Calculated values of band gap and density follow for 8 crystals that contain oxygen. Method: r2SCAN. Program: GPAW.

| crystal | structure | band gap (eV) | density (g/cm³) |
|---|---|---|---|
| TlO | I4/mmm | 0.00 | 9.13 |
| BaTaAsO2 | P4/mmm | 0.00 | 7.83 |
| SnO2 | P4_2/nmc | 1.85 | 7.35 |
| LuAlO3 | P6_3/mmc | 4.20 | 7.31 |
| SrHfO2 | R3m | 0.64 | 6.61 |
| Ba3WO6 | R-3 | 3.41 | 6.16 |
| Cu2O3 | Pn-3m | 0.00 | 5.76 |
| CaTiSO2 | P4/mmm | 1.22 | 3.42 |

The band gap and the density appear unrelated across this table.